We calculated the minimum direct gap, ionisation energy and electron affinity of 8 films with (010) faces with PBEsol+D3(BJ) in SIESTA. The table gives the values. The calculations started from crystal structures that had been relaxed with PBE.

| crystal | crystal structure | film | minimum direct gap (eV) | ionisation energy (eV) | electron affinity (eV) |
|---|---|---|---|---|---|
| MgBe3O4(010) | Cm | 5.7 Å | 4.42 | 6.153 | 1.749 |
| Mg2ZnO3(010) | Immm | 8.5 Å | 2.55 | 4.934 | 2.381 |
| Zn3HgS4(010) | Cm | 9.8 Å | 1.99 | 5.801 | 3.813 |
| SiGeO4(010) | Cmmm | 12.4 Å | 1.94 | 7.853 | 5.910 |
| GaIn3N4(010) | Cm | 3.5 Å | 1.58 | 5.414 | 4.063 |
| GaIn2SbAs2(010) | Imm2 | 6.5 Å | 0.72 | 4.487 | 4.167 |
| Al3GaAs3P(010) | Cm | 6.0 Å | 0.33 | 5.315 | 4.993 |
| Ga3Sb2As(010) | Imm2 | 19.3 Å | 0.21 | 4.477 | 4.264 |

The minimum direct gap and the electron affinity mostly ran in opposite directions: crystals with a larger minimum direct gap generally showed a smaller electron affinity. Against this tendency, SiGeO4(010) had a larger minimum direct gap than GaIn2SbAs2(010) (1.94 eV against 0.72 eV) but an electron affinity that was larger (5.910 eV against 4.167 eV). A mean minimum direct gap of 0.42 eV was found for the 3 crystals that contain arsenic, and one of 2.50 eV for all others. The largest minimum direct gap in the table was found for MgBe3O4(010) (4.42 eV), the smallest minimum direct gap for Ga3Sb2As(010) (0.21 eV).